Density of states near the Fermi level, mean nearest-neighbour distance and elastic constant C44 of crystals of the CsCl type

The table lists the density of states near the Fermi level, mean nearest-neighbour distance and elastic constant C44 of 12 crystals of the CsCl type, all calculated with r2SCAN in GPAW.

```json
[
  {"crystal": "BeNi", "DOS within 0.2 eV of the Fermi level (states/eV per atom)": 0.44, "mean nearest-neighbour distance (Å)": 2.247, "C44 (GPa)": 153.73},
  {"crystal": "BaHg", "DOS within 0.2 eV of the Fermi level (states/eV per atom)": 0.72, "mean nearest-neighbour distance (Å)": 3.621, "C44 (GPa)": 16.36},
  {"crystal": "LaAg", "DOS within 0.2 eV of the Fermi level (states/eV per atom)": 0.85, "mean nearest-neighbour distance (Å)": 3.306, "C44 (GPa)": 22.73},
  {"crystal": "ScAg", "DOS within 0.2 eV of the Fermi level (states/eV per atom)": 0.71, "mean nearest-neighbour distance (Å)": 2.959, "C44 (GPa)": 47.45},
  {"crystal": "ScCd", "DOS within 0.2 eV of the Fermi level (states/eV per atom)": 0.83, "mean nearest-neighbour distance (Å)": 3.049, "C44 (GPa)": 63.63},
  {"crystal": "GaNi", "DOS within 0.2 eV of the Fermi level (states/eV per atom)": 0.41, "mean nearest-neighbour distance (Å)": 2.494, "C44 (GPa)": 95.86},
  {"crystal": "YAg", "DOS within 0.2 eV of the Fermi level (states/eV per atom)": 0.59, "mean nearest-neighbour distance (Å)": 3.140, "C44 (GPa)": 34.18},
  {"crystal": "LiMg", "DOS within 0.2 eV of the Fermi level (states/eV per atom)": 0.39, "mean nearest-neighbour distance (Å)": 2.977, "C44 (GPa)": 29.75},
  {"crystal": "ZnAg", "DOS within 0.2 eV of the Fermi level (states/eV per atom)": 0.24, "mean nearest-neighbour distance (Å)": 2.723, "C44 (GPa)": 63.07},
  {"crystal": "AlRh", "DOS within 0.2 eV of the Fermi level (states/eV per atom)": 0.25, "mean nearest-neighbour distance (Å)": 2.589, "C44 (GPa)": 116.92},
  {"crystal": "ScCu", "DOS within 0.2 eV of the Fermi level (states/eV per atom)": 0.64, "mean nearest-neighbour distance (Å)": 2.807, "C44 (GPa)": 50.45},
  {"crystal": "LiPt", "DOS within 0.2 eV of the Fermi level (states/eV per atom)": 0.33, "mean nearest-neighbour distance (Å)": 2.546, "C44 (GPa)": 71.83}
]
```

On the whole, the mean nearest-neighbour distance is smaller where the elastic constant C44 is higher. The tendency fails for ScCd relative to ScAg: the elastic constant C44 is higher for ScCd (63.63 GPa, as against 47.45 GPa), whereas the mean nearest-neighbour distance is larger (3.049 Å, as against 2.959 Å). Each step down the group gives a lower value of elastic constant C44: ScAg 47.45 GPa, YAg 34.18 GPa, LaAg 22.73 GPa. The elastic constant C44 ranges from 16.36 GPa for BaHg to 153.73 GPa for BeNi.